Distance to the site's neighbours and change in volume per atom across point defects in crystals that contain zinc

Each row is one of 20 point defects in crystals that contain zinc, with its calculated distance to the site's neighbours and change in volume per atom. The method was SevenNet-l3i5, and the program was SevenNet.

| crystal | crystal structure | defect | mean distance to neighbours (Å) | change in volume (%) |
|---|---|---|---|---|
| MgZn2O3 | P3m1 | Al-doped, cell of 36 atoms | 1.817 | -0.534 |
| MgZn5O6 | Cm | Ga-doped, cell of 24 atoms | 1.910 | 0.542 |
| ZnCd3O4 | P-43m | Cu-doped, cell of 32 atoms | 2.018 | -0.127 |
| ZnBeO2 | P3m1 | Sb-doped, cell of 48 atoms | 2.163 | 1.448 |
| InGaZnO4 | R3m | Sb-doped, cell of 28 atoms | 2.298 | 1.514 |
| Zn2CdSeS2 | P3m1 | Al-doped, cell of 24 atoms | 2.384 | -1.936 |
| Na2Zn2O3 | P4_32_12 | Cl-doped, cell of 28 atoms | 2.405 | 5.486 |
| MgZn3S4 | P3m1 | 25% As | 2.449 | 3.482 |
| ScZnInO4 | R3m | Cl-doped, cell of 28 atoms | 2.456 | 4.143 |
| ZnS | P6_3mc | Ag-doped, cell of 36 atoms | 2.503 | 1.157 |
| Mg2Zn2SeS3 | P3m1 | Sb-doped, cell of 32 atoms | 2.544 | 1.846 |
| Cu2ZnSnSe4 | I-4 | Hf-doped, cell of 32 atoms | 2.546 | -0.132 |
| ZnCdSeS | P3m1 | 12.5% In | 2.561 | 1.703 |
| ZnCdTe2 | P3m1 | 5.56% As | 2.561 | -0.874 |
| ZnAg2GeTe4 | I-4 | Si-doped, cell of 32 atoms | 2.563 | -0.684 |
| Li2Zn2AsP | R3m | S-doped, +1.2% biaxial strain in the (0001) plane, cell of 24 atoms | 2.610 | 0.418 |
| ZnCd5Se5S | Cm | 20% Au | 2.636 | -1.861 |
| Mg7ZnO8 | P2/m | 12.5% Cl | 2.663 | 16.973 |
| ZnTe | zinc blende | Mn-doped, cell of 32 atoms | 2.738 | 0.371 |
| Zn3CdSeS3 | R3m | Bi-doped, cell of 32 atoms | 2.748 | 1.655 |

- Across these rows, distance to the site's neighbours and change in volume per atom vary without a clear pattern.
- The mean change in volume per atom is 4.462 % for the 5 crystals that contain magnesium, and 0.819 % for the rest.
- No crystal in the table exceeds Mg7ZnO8 with 12.5% Cl in change in volume per atom, at 16.973 %. None falls below Al-doped Zn2CdSeS2, at -1.936 %.